Table of effective hole mass, band gap and effective electron mass across crystals of space group Pm

Using PBE+D3(BJ) in GPAW 26.7.0, we computed the effective hole mass, band gap and effective electron mass of 8 crystals of space group Pm. The table summarizes what came out.

```
crystal        hole mass (mₑ)  band gap (eV)  electron mass (mₑ)
PtSnSeS3                0.381          0.464               0.721
Al7GaTe3Se3S2           0.327          0.929               0.596
Bi4SeS3Cl4              0.808          1.718               0.461
BiSb3S4Br4              0.781          1.594               0.388
Bi3SbS4Br4              1.029          1.740               0.386
Bi4Se3SCl4              2.880          1.673               0.337
AlInTeSe                0.205          0.660               0.130
In4TeSe2S               0.141          0.363               0.087
```

The largest band gap in the table belongs to Bi3SbS4Br4, and the smallest band gap belongs to In4TeSe2S. Sorting by band gap and by effective hole mass gives broadly similar orders, since crystals with a larger band gap tend to have a larger effective hole mass.

Al7GaTe3Se3S2 and PtSnSeS3 go against this tendency. The band gap of Al7GaTe3Se3S2 (0.929 eV) is larger than that of PtSnSeS3 (0.464 eV), yet its effective hole mass (0.327 mₑ) is smaller than the effective hole mass of PtSnSeS3 (0.381 mₑ). Splitting the table by whether the crystals contain bismuth gives a mean band gap of 1.681 eV for those 4 crystals and 0.604 eV for the rest.

With PBE+D3(BJ), calculated band gaps are usually lower than those measured.